Here are the mean nearest-neighbour distance and formation energy I calculated for 8 crystals that contain gadolinium, using MACE-MPA-0 as implemented in MACE.

| crystal | structure | mean nearest-neighbour distance (Å) | formation energy (eV/atom) |
|---|---|---|---|
| EuGd2O3 | Imm2 | 2.30 | -2.9163 |
| GdY3Cu2O8 | Amm2 | 2.13 | -2.8042 |
| GdGa3B4O12 | R32 | 1.52 | -2.5200 |
| GdZnPO | R-3m | 2.36 | -1.9394 |
| GdY2N3 | P-3m1 | 2.47 | -1.7115 |
| GdGa | CsCl type | 3.14 | -0.6003 |
| GdAl3Cu | I4mm | 2.54 | -0.4600 |
| GdHgPb | P6_3/mmc | 3.17 | -0.3207 |

GdHgPb comes out with the highest formation energy in the table (-0.3207 eV/atom), and EuGd2O3 with the lowest formation energy (-2.9163 eV/atom). The formation energy follows the mean nearest-neighbour distance fairly well, in the sense that crystals whose mean nearest-neighbour distance is larger mostly have a higher formation energy too. Not every pair fits, though. EuGd2O3 has a mean nearest-neighbour distance of 2.30 Å and GdGa3B4O12 one of 1.52 Å, so EuGd2O3 is the one with the larger mean nearest-neighbour distance, and still its formation energy of -2.9163 eV/atom is lower than the -2.5200 eV/atom of GdGa3B4O12. If you separate out the 4 crystals that contain oxygen, their mean formation energy is -2.5450 eV/atom, against -0.7731 eV/atom for the remaining ones.